For 10 films that contain iron, the table gives the surface energy and mean nearest-neighbour distance as calculated with CHGNet 0.3.0 in the chgnet package.

```json
[
  {"crystal": "FeB(010)", "crystal structure": "Pnma", "film": "4.4 Å", "surface energy (J/m²)": 1.795, "mean nearest-neighbour distance (Å)": 1.912},
  {"crystal": "FeSb(10-10)", "crystal structure": "NiAs type", "film": "6.8 Å", "surface energy (J/m²)": 0.575, "mean nearest-neighbour distance (Å)": 2.545},
  {"crystal": "Fe3Co2(0001)", "crystal structure": "R-3m", "film": "12.3 Å", "surface energy (J/m²)": 1.558, "mean nearest-neighbour distance (Å)": 2.389},
  {"crystal": "FeGe(10-10)", "crystal structure": "P6/mmm", "film": "5.7 Å", "surface energy (J/m²)": 1.101, "mean nearest-neighbour distance (Å)": 2.390},
  {"crystal": "Fe2C(001)", "crystal structure": "Pnnm", "film": "7.0 Å", "surface energy (J/m²)": 1.827, "mean nearest-neighbour distance (Å)": 1.911},
  {"crystal": "CaFe2As2(101)", "crystal structure": "I4/mmm", "film": "11.2 Å", "surface energy (J/m²)": 0.716, "mean nearest-neighbour distance (Å)": 2.447},
  {"crystal": "BaFe2As2(101)", "crystal structure": "I4/mmm", "film": "11.4 Å", "surface energy (J/m²)": 0.541, "mean nearest-neighbour distance (Å)": 2.503},
  {"crystal": "FeNi(100)", "crystal structure": "P4/nmm", "film": "4.9 Å", "surface energy (J/m²)": 1.849, "mean nearest-neighbour distance (Å)": 2.438},
  {"crystal": "Fe3CoB2(110)", "crystal structure": "Fmm2", "film": "7.2 Å", "surface energy (J/m²)": 1.474, "mean nearest-neighbour distance (Å)": 2.010},
  {"crystal": "FeNi3(111)", "crystal structure": "Cu3Au type", "film": "6.0 Å", "surface energy (J/m²)": 1.371, "mean nearest-neighbour distance (Å)": 2.478}
]
```

Of all entries, FeNi(100) has the highest surface energy (1.849 J/m²) and BaFe2As2(101) the lowest surface energy (0.541 J/m²). In most cases, a crystal with a larger mean nearest-neighbour distance has a lower surface energy.

FeNi(100) goes against this: its mean nearest-neighbour distance is larger than that of Fe3CoB2(110) (2.438 Å against 2.010 Å), yet its surface energy is higher (1.849 J/m² against 1.474 J/m²). CaFe2As2(101) (2.447 Å) and FeNi(100) (2.438 Å) hardly differ in mean nearest-neighbour distance, but their surface energy is 0.716 J/m² and 1.849 J/m².